# Silicon vacancies and their computed density of states near the Fermi level and defect formation energy

The density of states near the Fermi level and defect formation energy shown in the table for 15 silicon vacancies are not measured but computed, using PBEsol as implemented in VASP.

| crystal | crystal structure | defect | DOS within 0.4 eV of the Fermi level (states/eV per atom) | defect formation energy (eV) |
|---|---|---|---|---|
| Si14GeC | P3m1 | Si vacancy (site 6 of 14), cell of 47 atoms | 0.142 | 3.399 |
| Si4GeSn3 | P3m1 | Si vacancy (site 3 of 4), cell of 31 atoms | 0.163 | 1.619 |
| Si3Ge4Sn | P3m1 | Si vacancy (site 1 of 3), cell of 31 atoms | 0.190 | 2.739 |
| Si5GeSn2 | R3m | Si vacancy (next to 4 Sn), cell of 31 atoms | 0.193 | 1.021 |
| Ti2TaNbSi8 | Cm | Si vacancy (site 4 of 6), cell of 23 atoms | 0.291 | 0.600 |
| HfTa2Si6 | C222 | Si vacancy (10-fold site), cell of 35 atoms | 0.315 | 3.017 |
| CaSi2 | CdI2 type | Si vacancy, cell of 26 atoms | 0.316 | 0.464 |
| NiSi2 | I4/mcm | Si vacancy, +0.8% biaxial strain in the (001) plane, cell of 23 atoms | 0.327 | 0.583 |
| WMoSi4 | Cmmm | Si vacancy (next to 2 Mo, 5 Si and 3 W), cell of 35 atoms | 0.327 | 3.067 |
| NbW2Si6 | C222 | Si vacancy (next to 3 Nb, 5 Si and 2 W), cell of 35 atoms | 0.337 | 2.002 |
| ZrTi3Si8 | C222 | Si vacancy (site 1 of 3), cell of 23 atoms | 0.512 | 2.878 |
| ZrTiSi2 | Pmn2_1 | Si vacancy (next to 2 Si, 4 Ti and 3 Zr), cell of 31 atoms | 0.515 | 3.091 |
| HfTi3Si4 | Pm | Si vacancy (site 1 of 4), cell of 31 atoms | 0.517 | 2.991 |
| TiIrSi2 | Pmc2_1 | Si vacancy (next to 4 Ir, 2 Si and 3 Ti), cell of 31 atoms | 0.597 | 0.689 |
| ZrWSi | P-62m | Si vacancy (next to 3 W and 6 Zr), cell of 26 atoms | 0.741 | 3.909 |

Of all the crystals in the table, the Si vacancy in ZrWSi has the highest density of states near the Fermi level, at 0.741 states/eV per atom, whereas the Si vacancy in Si14GeC has the lowest density of states near the Fermi level, at 0.142 states/eV per atom. For this set of crystals, the defect formation energy and the density of states near the Fermi level vary largely independently of one another. The 3 crystals that contain zirconium have a mean density of states near the Fermi level of 0.589 states/eV per atom, compared with 0.310 states/eV per atom for the remaining ones.